## Effective hole mass and density for a set of crystals of four elements

Using GPAW 26.7.0 with PBE+D3(BJ), we calculated the effective hole mass and density of 11 crystals of four elements. The results are tabulated here.

| crystal | structure | hole mass (mₑ) | density (g/cm³) |
|---|---|---|---|
| Zr2HfSeS5 | P3m1 | 0.3 | 5.01 |
| WMo2SeS5 | P3m1 | 0.8 | 6.44 |
| GaIn5Se5S | P3m1 | 0.1 | 5.34 |
| ZrSnSeS3 | P3m1 | 0.3 | 4.67 |
| BiAsTeSe2 | R3m | 0.2 | 7.12 |
| HfPtSe2S2 | P2/m | 0.5 | 7.70 |
| WMo3Se2S6 | P3m1 | 1.2 | 6.37 |
| ZrSnN2Cl2 | C2/m | 1.6 | 4.91 |
| Zr2Hf2SnS10 | P-3m1 | 0.7 | 4.97 |
| WMo3Se5S3 | P3m1 | 1.0 | 7.10 |
| Zn3TeSeS | P3m1 | 0.2 | 5.18 |

No clear relation between density and effective hole mass is apparent in this table. Despite similar densities, 4.91 g/cm³ for ZrSnN2Cl2 and 4.97 g/cm³ for Zr2Hf2SnS10, their effective hole masses differ clearly: 1.6 mₑ against 0.7 mₑ. The 4 crystals that contain zirconium have a mean density of 4.89 g/cm³, the others 6.46 g/cm³. With 7.70 g/cm³, the density of HfPtSe2S2 is the highest in the set. At the other end, ZrSnSeS3 has 4.67 g/cm³.